## Computed effective electron mass and band gap for crystals of three elements

The table below lists the effective electron mass and band gap of 9 crystals of three elements, calculated with WC in GPAW. The calculations were performed on crystal structures that had first been relaxed with PBE. It should be kept in mind that the mean atomic mass follows from the formula and is therefore not an outcome of the calculations.

| crystal | mean atomic mass (u) | electron mass (mₑ) | band gap (eV) |
|---|---|---|---|
| TaTl3Se4 (I-43m) | 138.75 | 0.98 | 2.15 |
| LiIO3 (P6_3) | 36.37 | 0.89 | 3.51 |
| ZrSiO4 (F-43m) | 30.55 | 0.68 | 5.10 |
| TiSnSe4 (I-4) | 80.41 | 0.63 | 0.45 |
| Si2SnO6 (C2) | 30.10 | 0.61 | 3.21 |
| ZnPbCl6 (R-3) | 60.66 | 0.55 | 0.78 |
| ZnSiCl6 (R-3) | 38.27 | 0.52 | 2.13 |
| NbInC2 (P6_3mc) | 57.94 | 0.49 | 0.43 |
| LiBiO2 (P6_3/mmc) | 61.98 | 0.40 | 0.56 |

The band gap and the effective electron mass tend to increase together: crystals with a larger band gap mostly show a larger effective electron mass. Compared with TiSnSe4, ZnSiCl6 has the larger band gap (2.13 eV against 0.45 eV) and nevertheless the smaller effective electron mass (0.52 mₑ against 0.63 mₑ), contrary to the tendency.

A further exception is found for ZrSiO4 and TaTl3Se4. Although ZrSiO4 has the larger band gap (5.10 eV against 2.15 eV), its effective electron mass of 0.68 mₑ is smaller than that of TaTl3Se4, which is 0.98 mₑ. With values of 2.15 eV and 2.13 eV, TaTl3Se4 and ZnSiCl6 are nearly alike in band gap, whereas their effective electron mass of 0.98 mₑ and 0.52 mₑ sets them clearly apart. Among these crystals, the effective electron mass is largest for TaTl3Se4 (0.98 mₑ) and smallest for LiBiO2 (0.40 mₑ).